Results for films with (100) faces that contain antimony: mean nearest-neighbour distance and surface energy

The table lists the mean nearest-neighbour distance and surface energy of 16 films with (100) faces that contain antimony, calculated with MACE-MPA-0 in MACE 0.3.16.

```
crystal,crystal structure,film,mean nearest-neighbour distance (Å),surface energy (J/m²)
Ni3Sb(100),Pmmn,6.4 Å,2.549,1.26
InCo2Sb(100),C2/m,18.1 Å,2.529,1.07
YScSb(100),P4/nmm,10.7 Å,3.068,1.00
GaPd2Sb(100),Pmn2_1,5.6 Å,2.571,0.89
LaScSb(100),I4/mmm,6.7 Å,3.116,0.84
Cu3Sb(100),Pmmn,8.6 Å,2.610,0.75
Ga5SbP4(100),Imm2,8.0 Å,2.379,0.60
In3SbP2(100),I-4m2,6.5 Å,2.597,0.47
Na2BiSbO4(100),C2,8.8 Å,2.132,0.46
Ga3In2Sb5(100),Imm2,6.7 Å,2.689,0.40
KCdSb(100),P4/nmm,9.6 Å,3.129,0.37
PbSbBrO2(100),I4mm,5.9 Å,2.365,0.37
ZnSb(100),Pbca,9.4 Å,2.648,0.34
GaIn4Sb5(100),Imm2,4.6 Å,2.758,0.33
InSb(100),I-4m2,8.7 Å,3.010,0.29
Ga3Sb2N(100),I-4m2,5.8 Å,2.302,0.27
```

Knowing the mean nearest-neighbour distance of a crystal in this table says little about its surface energy. Of all entries, Ni3Sb(100) reaches the highest surface energy with 1.26 J/m², while Ga3Sb2N(100) stays at 0.27 J/m², the lowest value listed.